The table covers 19 crystals of four elements. Its columns give the minimum optical phonon frequency, mean nearest-neighbour distance and longitudinal speed of sound, computed with PET-OMAD-S in UPET.

```
crystal,structure,min. optical phonon at Γ (cm⁻¹),mean nearest-neighbour distance (Å),longitudinal speed of sound (km/s)
Al2Ga2SbN3,Cm,91.5,1.976,5.5
Al2GaPN2,Cm,164.2,1.984,8.0
Ti5V2C2N5,R3m,105.2,2.082,9.4
AlGa3P3N,R3m,109.1,2.132,6.4
BaAlGeH,P3m1,103.5,2.150,4.4
Sc2AlIn3N6,C2/m,118.8,2.172,7.1
Hf4Ti2C3N3,Pm,112.7,2.195,6.5
ZrHf3Ta2N6,C2,116.5,2.204,5.9
Al7InAs3P5,Cm,52.4,2.392,6.2
NbWAsP3,Cm,140.1,2.433,6.1
AlGa6Sb2As5,Cm,49.5,2.478,4.5
MgZn3Hg2Se6,Cm,13.6,2.495,3.6
Zr2TiMoSi8,Amm2,119.2,2.522,7.1
AlIn2SbAs2,Cm,46.9,2.560,4.1
WMoSi2Ge2,Cm,142.4,2.620,6.4
MgCd4Te3Se2,Imm2,28.1,2.720,3.4
MgCdHgTe3,Imm2,19.3,2.801,3.0
CdSnBiSb,R3m,22.0,2.815,2.8
CdPb2TeSe2,Immm,30.8,2.956,3.1
```

On the whole, a crystal with a higher minimum optical phonon frequency also has a higher longitudinal speed of sound. This is a tendency, not a law. NbWAsP3 and Ti5V2C2N5 break the pattern. With 140.1 cm⁻¹ against 105.2 cm⁻¹, NbWAsP3 has the higher minimum optical phonon frequency. Its longitudinal speed of sound of 6.1 km/s is lower than the 9.4 km/s of Ti5V2C2N5. Likewise, compare WMoSi2Ge2 with Sc2AlIn3N6. With 142.4 cm⁻¹, WMoSi2Ge2 has the higher minimum optical phonon frequency, while Sc2AlIn3N6 has 118.8 cm⁻¹. Still, the longitudinal speed of sound of WMoSi2Ge2 is lower: 6.4 km/s, whereas Sc2AlIn3N6 has 7.1 km/s. The highest longitudinal speed of sound belongs to Ti5V2C2N5, with 9.4 km/s. The lowest longitudinal speed of sound belongs to CdSnBiSb, with 2.8 km/s.